## Calculated values of lattice parameter a and density of states near the Fermi level across crystals of space group Pmm2 that contain nitrogen

For 8 crystals of space group Pmm2 that contain nitrogen, we calculated the lattice parameter a and density of states near the Fermi level with PBE, using CP2K, and the results are collected in the table below.

```
crystal    a (Å)  DOS within 0.2 eV of the Fermi level (states/eV per atom)
TaNb3CN3    2.87                                                      0.383
TaNbWMoN4   2.88                                                      0.406
TaWN2       2.88                                                      0.401
Ta3NbN4     2.95                                                      0.042
HfNb2MoN4   2.99                                                      0.181
ZrHf3CN3    3.24                                                      0.290
Zr2TeN      3.30                                                      0.580
AlGaAsN     3.52                                                      0.159
```

Within this table, the lattice parameter a and the density of states near the Fermi level show no clear relation to each other. Of the entries, 4 crystals contain tantalum, and their mean lattice parameter a is 2.90 Å, whereas the remaining crystals average 3.26 Å.